Table of density of states near the Fermi level and work function for films that contain silicon

The table below gives the density of states near the Fermi level and work function of 11 films that contain silicon. I calculated all values with LDA in VASP.

| crystal | crystal structure | film | DOS within 0.2 eV of the Fermi level (states/eV per atom) | work function (eV) |
|---|---|---|---|---|
| LaSi(001) | Pnma | 11.9 Å | 0.934 | 3.383 |
| ScCoSi(010) | Pnma | 5.9 Å | 0.926 | 4.396 |
| Ta2Si(101) | I4/mcm | 7.7 Å | 0.792 | 4.319 |
| Pt2SiGe(010) | Pmc2_1 | 6.0 Å | 0.524 | 5.032 |
| CoSi2(111) | fluorite | 18.3 Å | 0.469 | 5.277 |
| Ba3La2Si10(11-20) | – | 10 Å, La at the surface | 0.452 | 4.085 |
| Ni2SiGe(010) | P2_1/m | 5.0 Å | 0.426 | 4.840 |
| CoNiSi4(001) | C2/m | 12.8 Å | 0.358 | 5.242 |
| BaSi2(11-20) | – | 10 Å, Ba at the surface | 0.313 | 3.328 |
| PdPtSi2(010) | Pmn2_1 | 11.1 Å | 0.294 | 5.144 |
| MoSi2(001) | I4/mmm | 15.6 Å | 0.255 | 4.622 |

Sorting the crystals by work function does not bring their densities of states near the Fermi level into any recognizable pattern.